Computed minimum direct gaps for crystals that contain indium

For 16 crystals that contain indium, the minimum direct gaps were calculated with r2SCAN using VASP 6.6.1, and the results are given in the following table. Before these calculations, the structures had been relaxed using PBEsol. The column of mean atomic mass followed from the formula alone and was not part of the calculated results. The calculations said nothing about whether all of these crystals could be made. Several of them had only been proposed on paper.

\begin{tabular}{lrrr}
\hline
crystal & structure & minimum direct gap (eV) & mean atomic mass (u) \\
\hline
AlGaInAs3 & P3m1 & 0.633 & 72.72 \\
Al3In2Sb3As2 & Cm & 0.926 & 82.57 \\
GaInP2 & P3m1 & 1.067 & 61.62 \\
In2O3 & R-3m & 1.178 & 55.53 \\
Ga3InN4 & P-43m & 1.386 & 47.50 \\
In2SnO5 & Pnma & 1.552 & 53.54 \\
Ga5InN6 & Cm & 1.676 & 45.62 \\
Sc2GaIn2N5 & R3m & 1.921 & 45.93 \\
InS & Pnnm & 1.994 & 73.44 \\
Sc2AlIn2N5 & R3m & 2.030 & 41.66 \\
AlInBN3 & Cm & 2.180 & 32.44 \\
Sc2InN3 & P-3m1 & 2.528 & 41.13 \\
GaInO3 & R-3 & 2.612 & 46.51 \\
InHO2 & Pmn2\_1 & 2.660 & 36.96 \\
AlInO3 & Cm & 2.815 & 37.96 \\
LiTi2InO6 & R3 & 3.881 & 31.35 \\
\hline
\end{tabular}

Crystals with a higher mean atomic mass tended to have a smaller minimum direct gap. One exception was InS, whose mean atomic mass of 73.44 u was higher than the 47.50 u of Ga3InN4, while its minimum direct gap, 1.994 eV, was larger than that of Ga3InN4, 1.386 eV.